# The density of states near the Fermi level, work function and surface energy of films that contain nitrogen from calculation

The 13 films that contain nitrogen in the table were treated with r2SCAN in the unnamed plane-wave code, and their density of states near the Fermi level, work function and surface energy are given as calculated.

```
crystal        crystal structure    film  DOS within 0.2 eV of the Fermi level (states/eV per atom)  work function (eV)  surface energy (J/m²)
Y4HfN5(110)                 I4/m  16.0 Å                                                       0.23                1.89                    1.9
ZrN(001)               rock salt  20.5 Å                                                       0.34                2.07                    1.6
ZrTiN2(110)               P4/mmm  11.0 Å                                                       0.43                2.30                    1.5
Hf2TiCN2(010)               Imm2   9.0 Å                                                       0.25                2.62                    1.6
Hf4N3(100)                I4/mmm   6.7 Å                                                       0.52                2.72                    1.7
TiN(110)               rock salt   9.0 Å                                                       0.37                2.92                    2.9
Ti2N(001)                 rutile   7.5 Å                                                       0.86                3.14                    2.9
MgSc2N(11-20)           P6_3/mmc   4.8 Å                                                       1.11                3.23                    1.5
TiMoN(100)                  Imma   8.3 Å                                                       0.60                3.45                    2.1
TaMoN(110)                P4/nmm   6.5 Å                                                       0.50                3.78                    2.6
ZrNbN2(11-20)              P-6m2   4.6 Å                                                       0.71                3.79                    2.5
HfVN2(11-20)               P-6m2   5.9 Å                                                       0.61                3.82                    2.2
V8N(100)                P4_2/mnm  12.9 Å                                                       1.04                4.77                    2.9
```

Crystals with a higher density of states near the Fermi level tend to have a larger work function as well. The trend does not hold for MgSc2N(11-20) relative to HfVN2(11-20). The density of states near the Fermi level is higher for MgSc2N(11-20) (1.11 states/eV per atom) than for HfVN2(11-20) (0.61 states/eV per atom), while the work function is smaller for MgSc2N(11-20) (3.23 eV) than for HfVN2(11-20) (3.82 eV). Among these crystals, the work function is largest for V8N(100) (4.77 eV) and smallest for Y4HfN5(110) (1.89 eV).